Below are the volume per atom and maximum zone-centre phonon frequency without LO shift of 16 crystals that contain indium. They were calculated with CHGNet 0.3.0. The program was the chgnet package. Unlike the other columns, the mean atomic mass does not come from the calculations. It is read off the formula.

```json
[
  {"crystal": "TaInAg2O5", "structure": "P4mm", "volume per atom (Å³)": 15.070, "mean atomic mass (u)": 65.7, "max. phonon at Γ, no LO shift (cm⁻¹)": 819},
  {"crystal": "In2MoO6", "structure": "P4_2/mnm", "volume per atom (Å³)": 12.829, "mean atomic mass (u)": 46.8, "max. phonon at Γ, no LO shift (cm⁻¹)": 757},
  {"crystal": "InNi2PO6", "structure": "R3", "volume per atom (Å³)": 10.028, "mean atomic mass (u)": 35.9, "max. phonon at Γ, no LO shift (cm⁻¹)": 737},
  {"crystal": "NbVIn2O8", "structure": "P2", "volume per atom (Å³)": 12.094, "mean atomic mass (u)": 41.8, "max. phonon at Γ, no LO shift (cm⁻¹)": 694},
  {"crystal": "TaInO3", "structure": "R32", "volume per atom (Å³)": 15.176, "mean atomic mass (u)": 68.8, "max. phonon at Γ, no LO shift (cm⁻¹)": 617},
  {"crystal": "GaInN2", "structure": "R3m", "volume per atom (Å³)": 13.835, "mean atomic mass (u)": 53.1, "max. phonon at Γ, no LO shift (cm⁻¹)": 564},
  {"crystal": "MnIn2FeO6", "structure": "P-6m2", "volume per atom (Å³)": 12.286, "mean atomic mass (u)": 43.6, "max. phonon at Γ, no LO shift (cm⁻¹)": 521},
  {"crystal": "InCoF4", "structure": "P-43m", "volume per atom (Å³)": 17.737, "mean atomic mass (u)": 41.6, "max. phonon at Γ, no LO shift (cm⁻¹)": 365},
  {"crystal": "In2S3", "structure": "Imm2", "volume per atom (Å³)": 28.361, "mean atomic mass (u)": 65.2, "max. phonon at Γ, no LO shift (cm⁻¹)": 262},
  {"crystal": "AlIn3SbAs3", "structure": "P3m1", "volume per atom (Å³)": 29.231, "mean atomic mass (u)": 89.7, "max. phonon at Γ, no LO shift (cm⁻¹)": 208},
  {"crystal": "InP", "structure": "Pa-3", "volume per atom (Å³)": 23.969, "mean atomic mass (u)": 72.9, "max. phonon at Γ, no LO shift (cm⁻¹)": 196},
  {"crystal": "GaInAs2", "structure": "P-4m2", "volume per atom (Å³)": 26.678, "mean atomic mass (u)": 83.6, "max. phonon at Γ, no LO shift (cm⁻¹)": 169},
  {"crystal": "Ca3In", "structure": "Fm-3m", "volume per atom (Å³)": 32.349, "mean atomic mass (u)": 58.8, "max. phonon at Γ, no LO shift (cm⁻¹)": 156},
  {"crystal": "InPt3", "structure": "Cu3Au type", "volume per atom (Å³)": 16.617, "mean atomic mass (u)": 175.0, "max. phonon at Γ, no LO shift (cm⁻¹)": 143},
  {"crystal": "InAs", "structure": "wurtzite", "volume per atom (Å³)": 29.731, "mean atomic mass (u)": 94.9, "max. phonon at Γ, no LO shift (cm⁻¹)": 140},
  {"crystal": "InAs", "structure": "zinc blende", "volume per atom (Å³)": 29.602, "mean atomic mass (u)": 94.9, "max. phonon at Γ, no LO shift (cm⁻¹)": 125}
]
```

The maximum zone-centre phonon frequency without LO shift ranges from 125 cm⁻¹ for InAs (zinc blende) to 819 cm⁻¹ for TaInAg2O5. Crystals with a larger volume per atom mostly have a lower maximum zone-centre phonon frequency without LO shift.

In2S3 and InPt3 form an exception. In2S3 has the larger volume per atom of the two, with 28.361 Å³ against 16.617 Å³. Its maximum zone-centre phonon frequency without LO shift, however, is higher, with 262 cm⁻¹ against 143 cm⁻¹. The mean maximum zone-centre phonon frequency without LO shift is 691 cm⁻¹ for the 6 crystals that contain oxygen. It is 233 cm⁻¹ for all other crystals.